The volume per atom and formation energy of 8 crystals that contain arsenic were obtained from PET-OMAD-S calculations performed with UPET and are collected in the table. The mean atomic mass is not a result of the calculations but follows directly from the chemical formula.

| crystal | mean atomic mass (u) | volume per atom (Å³) | formation energy (eV/atom) |
|---|---|---|---|
| Al2GaInSbAs3 (Cm) | 73.1 | 25.59 | -0.26 |
| GaInSbAs (I-4m2) | 95.3 | 28.39 | -0.14 |
| Li4Zn4As3P (P-43m) | 45.4 | 16.49 | -0.51 |
| WAs2 (I4/mmm) | 111.2 | 18.20 | 0.17 |
| Li2Ga2SnAs (P3m1) | 57.8 | 19.17 | -0.27 |
| Ta4Nb2AsPC4 (Cm) | 88.6 | 13.96 | -0.22 |
| AlAs (NiAs type) | 51.0 | 18.02 | -0.26 |
| LuAl2InAs4 (P4/mmm) | 80.4 | 20.60 | -0.36 |

Where the mean atomic mass is higher, the formation energy is mostly higher too. Not every pair fits. For LuAl2InAs4 the mean atomic mass is 80.4 u and the formation energy is -0.36 eV/atom. For AlAs they are 51.0 u and -0.26 eV/atom. The formation energy of LuAl2InAs4 is lower, although its mean atomic mass is higher. Of all entries, WAs2 has the highest formation energy and Li4Zn4As3P the lowest, with 0.17 eV/atom and -0.51 eV/atom respectively.